Crystals that contain tungsten compared by volume per atom and density

Calculations with PBEsol+D3(BJ)+ATM in GPAW provided the volume per atom and density of 8 crystals that contain tungsten, which are summarized in the table below. The mean atomic mass requires no calculation of the crystal. It is obtained from the formula alone.

```
crystal   structure  volume per atom (Å³)  density (g/cm³)  mean atomic mass (u)
WSeS          P-3m1                  17.7              9.2                  98.3
TaW            Cmmm                  16.2             18.7                 182.4
NbW            Cmmm                  16.0             14.4                 138.4
WMo            Cmmm                  15.2             15.3                 139.9
TiW            Cmmm                  15.2             12.7                 115.9
Co3W     Cu3Au type                  11.0             13.6                  90.2
WC          WC type                  10.1             16.0                  97.9
WB2          P6/mmm                   8.5             13.4                  68.5
```

Of all entries, WB2 shows the smallest volume per atom, 8.5 Å³, and WSeS the largest, 17.7 Å³. The volume per atom and the mean atomic mass tend to rise together: a larger volume per atom usually comes with a higher mean atomic mass. Not every pair follows the rule. For WSeS the volume per atom is 17.7 Å³ and for WMo it is 15.2 Å³, yet the mean atomic mass of WSeS (98.3 u) is lower than that of WMo (139.9 u).